# Results for molybdenum vacancies: density of states near the Fermi level and defect formation energy

The table lists the density of states near the Fermi level and defect formation energy of 10 molybdenum vacancies, as calculated with r2SCAN+D3(BJ) in GPAW.

\begin{tabular}{lrrrr}
\hline
crystal & crystal structure & defect & DOS within 0.4 eV of the Fermi level (states/eV per atom) & defect formation energy (eV) \\
\hline
NbMoTeSe3 & P3m1 & Mo vacancy, cell of 23 atoms & 0.76 & 5.3 \\
NbMoSe4 & P-6m2 & Mo vacancy, cell of 23 atoms & 0.70 & 5.5 \\
NbMoSe2S2 & P-6m2 & Mo vacancy, cell of 23 atoms & 0.67 & 5.5 \\
TaMoS4 & P-6m2 & Mo vacancy, cell of 23 atoms & 0.66 & 7.1 \\
TaMoSe2S2 & P-6m2 & Mo vacancy, cell of 23 atoms & 0.64 & 5.6 \\
ReMo3S8 & Pmm2 & Mo vacancy (site 3 of 3), cell of 23 atoms & 0.59 & 6.9 \\
NbMo3Se8 & Pmm2 & Mo vacancy (site 3 of 3), cell of 23 atoms & 0.59 & 5.6 \\
NbWMo2Se8 & Pmm2 & Mo vacancy (site 1 of 2), cell of 23 atoms & 0.55 & 5.6 \\
TiMoS4 & R3m & Mo vacancy, cell of 23 atoms & 0.43 & 6.4 \\
VMoS4 & P-6m2 & Mo vacancy, cell of 23 atoms & 0.41 & 7.2 \\
\hline
\end{tabular}

Where the density of states near the Fermi level is higher, the defect formation energy is usually lower. An exception is seen for the Mo vacancy in TaMoS4 and the Mo vacancy in NbWMo2Se8: the Mo vacancy in TaMoS4 has the higher density of states near the Fermi level of the two (0.66 states/eV per atom against 0.55 states/eV per atom), yet its defect formation energy is higher (7.1 eV against 5.6 eV). The density of states near the Fermi level is highest for the Mo vacancy in NbMoTeSe3 and lowest for the Mo vacancy in VMoS4, with values of 0.76 states/eV per atom and 0.41 states/eV per atom respectively. Neutral defects are assumed throughout, with energies for atoms exchanged with the pure elements.